# Calculated maximum atomic spin moment and maximum gap near the Fermi level for a set of point defects in crystals that contain chromium

Calculations with mBJ in VASP provided the maximum atomic spin moment and maximum gap near the Fermi level of the 8 point defects in crystals that contain chromium collected in the following table. The calculations rest on crystal structures obtained beforehand by relaxation with r2SCAN.

| crystal | crystal structure | defect | max. spin moment of an atom (μB) | max. gap near the Fermi level (eV) |
|---|---|---|---|---|
| ZnCr2O4 | I4_1/amd | O interstitial, cell of 29 atoms | 2.735 | 3.341 |
| LiCrO2 | R-3m | F-doped, cell of 28 atoms | 2.710 | 2.405 |
| MgCr2O4 | spinel | 25% Mn | 3.589 | 1.622 |
| KCrO2 | C2/m | H interstitial, cell of 33 atoms | 2.730 | 1.587 |
| NaCrSe2 | R-3m | Cd-doped, cell of 28 atoms | 3.002 | 1.325 |
| NaCrS2 | R-3m | S vacancy, cell of 27 atoms | 2.846 | 1.309 |
| Cr4AlCuSe8 | F-43m | C interstitial, cell of 29 atoms | 2.861 | 0.743 |
| CrSi2 | P6_222 | Re-doped, cell of 27 atoms | 0.344 | 0.298 |

Within this table, the maximum gap near the Fermi level and the maximum atomic spin moment show no clear relation to each other.